Band gap and maximum atomic spin moment, calculated for crystals that contain oxygen

For 13 crystals that contain oxygen, band gap and maximum atomic spin moment were calculated with RPBE+U in VASP, and the table gives the results. The structures used here had been relaxed with PBE. The mean atomic mass is not a calculated result but follows from the formula.

| crystal | structure | band gap (eV) | mean atomic mass (u) | max. spin moment of an atom (μB) |
|---|---|---|---|---|
| TiIn3O6 | R3 | 0.0 | 49 | 0.370 |
| Na2TiNiO4 | P2/m | 2.2 | 27 | 1.795 |
| NiH2SeO5 | C2/c | 3.2 | 24 | 1.839 |
| Nb2WMoO8 | C2/m | 0.0 | 49 | 2.283 |
| CoRh2O4 | spinel | 1.0 | 47 | 2.740 |
| CoH2SeO5 | C2/c | 2.5 | 24 | 2.753 |
| YCrO3 | Pnma | 2.5 | 38 | 2.880 |
| LuCrO3 | Pnma | 2.5 | 55 | 2.885 |
| FeH2SeO5 | C2/c | 1.7 | 24 | 3.764 |
| GdScO3 | P3m1 | 3.6 | 50 | 6.828 |
| Gd2O3 | P-3m1 | 3.9 | 72 | 6.833 |
| LaGd3O6 | P3m1 | 3.9 | 71 | 6.835 |
| Gd2LuScO6 | P2_1/c | 4.7 | 63 | 6.836 |

Crystals with a larger maximum atomic spin moment mostly have a larger band gap as well. An exception is FeH2SeO5. Its maximum atomic spin moment, 3.764 μB, is larger than that of NiH2SeO5, 1.839 μB, but its band gap, 1.7 eV, is smaller than the 3.2 eV of NiH2SeO5. The maximum atomic spin moment averages 6.833 μB among the 4 crystals that contain gadolinium and 2.368 μB among the rest. Maximum atomic spin moment ranges from 0.370 μB for TiIn3O6 to 6.836 μB for Gd2LuScO6.